Table of point defects in crystals that contain sulfur with maximum shift of a host atom and defect formation energy

The table lists maximum shift of a host atom and defect formation energy for 7 point defects in crystals that contain sulfur. I calculated all values with PET-OMat-S in UPET.

| crystal | crystal structure | defect | max. shift of a host atom (Å) | defect formation energy (eV) |
|---|---|---|---|---|
| ZrTiS4 | P2_1/m | S interstitial, cell of 25 atoms | 0.366 | 1.967 |
| FeS2 | Pnnm | Fe interstitial, cell of 25 atoms | 0.232 | 2.074 |
| MgNi4S8 | R-3m | Ni vacancy (site 2 of 2), cell of 25 atoms | 0.117 | 1.887 |
| Cr2CuS4 | spinel | Cu vacancy, cell of 27 atoms | 0.091 | 1.238 |
| LiGa2CuS4 | I-42m | Cu-on-Li antisite, cell of 32 atoms | 0.063 | 1.788 |
| Sc3S2 | R-3m | S vacancy, cell of 34 atoms | 0.062 | 0.343 |
| Pb2SeS | R-3m | S-on-Se antisite, +1.5% biaxial strain in the (0001) plane, cell of 28 atoms | 0.055 | 0.044 |

The defect formation energy is highest for the Fe interstitial in FeS2, with 2.074 eV, and lowest for the S-on-Se antisite in Pb2SeS, with 0.044 eV. The defect formation energy and the maximum shift of a host atom tend to rise together in this table. The Fe interstitial in FeS2 and the S interstitial in ZrTiS4 go against this. The Fe interstitial in FeS2 has the higher defect formation energy (2.074 eV against 1.967 eV), yet its maximum shift of a host atom is smaller: 0.232 Å against 0.366 Å.